Calculated bulk modulus and Young's modulus of crystals of space group I4_1/amd

We report the bulk modulus and Young's modulus of 6 crystals of space group I4_1/amd, calculated at the MACE-MPA-0+D3(BJ) level with MACE.

| crystal | bulk modulus (GPa) | Young's modulus (GPa) |
|---|---|---|
| TiO2 | 181.11 | 148.9 |
| SiO2 | 226.38 | 367.0 |
| PaYO4 | 204.40 | 202.1 |
| SrLi4N2 | 60.74 | 70.8 |
| InPO4 | 159.73 | 165.1 |
| HfO2 | 169.12 | 125.0 |

Bulk moduli range from 60.74 GPa for SrLi4N2 to 226.38 GPa for SiO2. The data show a tendency for Young's modulus to be higher where bulk modulus is higher. For TiO2 and InPO4, the trend is reversed: 181.11 GPa against 159.73 GPa in bulk modulus, but 148.9 GPa against 165.1 GPa in Young's modulus, so the Young's modulus of TiO2 is lower.